Films with (110) faces: calculated density of states near the Fermi level and maximum atomic spin moment

For each of 6 films with (110) faces, the density of states near the Fermi level and maximum atomic spin moment were calculated using r2SCAN as implemented in the unnamed plane-wave code, and the results are collected in the following table. The structures employed here were taken from earlier relaxations performed with LDA.

| crystal | crystal structure | film | DOS within 0.2 eV of the Fermi level (states/eV per atom) | max. spin moment of an atom (μB) |
|---|---|---|---|---|
| MnRhP4(110) | P2/m | 9.7 Å | 0.34 | 1.396 |
| Co2Ni2Pd(110) | I4mm | 7.1 Å | 0.87 | 2.160 |
| Fe3CoB2(110) | Fmm2 | 8.8 Å | 0.57 | 2.724 |
| MnZn3Sn2S6(110) | – | 7 Å, Sn at the surface | 0.10 | 4.083 |
| Mg2MnZn3S6(110) | – | 7 Å, Mg at the surface | 0.05 | 4.206 |
| MnZnS2(110) | – | 7 Å, Mn at the surface | 0.12 | 4.225 |

As a rule, though not in every case, the maximum atomic spin moment is smaller for crystals whose density of states near the Fermi level is higher. Co2Ni2Pd(110) and MnRhP4(110) provide a counterexample. The density of states near the Fermi level of Co2Ni2Pd(110) is higher (0.87 states/eV per atom against 0.34 states/eV per atom), but the maximum atomic spin moment of Co2Ni2Pd(110) is larger (2.160 μB against 1.396 μB).